**Films with (110) faces compared by density of states near the Fermi level and work function**

This table holds calculated values of density of states near the Fermi level and work function for 18 films with (110) faces. The calculations used optB88-vdW and were run in CP2K. Before these calculations, all structures were relaxed with a different method, r2SCAN.

| crystal | crystal structure | film | DOS within 0.2 eV of the Fermi level (states/eV per atom) | work function (eV) |
|---|---|---|---|---|
| Al2RhIr(110) | P4/mmm | 8.4 Å | 0.4 | 5.26 |
| WP2(110) | C2/m | 8.7 Å | 0.5 | 5.12 |
| WMo2(110) | I4/mmm | 11.1 Å | 0.8 | 4.90 |
| TaAl5Rh4(110) | P4/mmm | 8.3 Å | 0.5 | 4.87 |
| MgIr2Si(110) | Heusler | 6.3 Å | 0.5 | 4.69 |
| V2In(110) | I4/mmm | 4.5 Å | 1.2 | 4.69 |
| TiRu2Si(110) | Heusler | 6.3 Å | 0.6 | 4.67 |
| AlPd(110) | P2_13 | 6.9 Å | 0.4 | 4.59 |
| NbRh(110) | P4/mmm | 8.0 Å | 1.2 | 4.58 |
| MgNbPt2(110) | P4/mmm | 6.1 Å | 0.5 | 4.57 |
| Nb2Mo3(110) | C2/m | 12.7 Å | 0.8 | 4.25 |
| TiSi2(110) | Fddd | 8.2 Å | 0.6 | 4.21 |
| SrPd2BiP(110) | I4mm | 4.4 Å | 0.5 | 3.82 |
| TiMoN(110) | I4_1md | 7.4 Å | 0.9 | 3.74 |
| La2GaIn(110) | P4/mmm | 8.0 Å | 1.1 | 3.57 |
| LaIrP(110) | I4_1md | 4.4 Å | 0.6 | 3.14 |
| HfTiCN(110) | P4/mmm | 4.4 Å | 0.3 | 3.09 |
| ZrTiN2(110) | P4/mmm | 8.8 Å | 0.4 | 2.56 |

Al2RhIr(110) reaches the largest work function in the table (5.26 eV), while ZrTiN2(110) has the smallest (2.56 eV). The density of states near the Fermi level and the work function show no clear relation in this table.